Values: band gaps of 8 crystals that contain sulfur, obtained from PBE calculations run in PySCF. All structures had been relaxed with PBEsol first. The mean atomic mass is not a calculated result but follows from the formula.

| crystal | structure | mean atomic mass (u) | band gap (eV) |
|---|---|---|---|
| Sr2SO | P4/mmm | 56 | 2.38 |
| Zn5CdS6 | P3m1 | 53 | 1.72 |
| In2S3 | Imm2 | 65 | 0.74 |
| Pb2SeS | R-3m | 131 | 0.28 |
| CdHgS2 | R3m | 94 | 0.21 |
| Cu2SO | P-4m2 | 44 | 0.00 |
| Cd2TeS | R-3m | 96 | 0.00 |
| SrSnSO2 | P4/mmm | 54 | 0.00 |

No clear link between mean atomic mass and band gap appears in these values.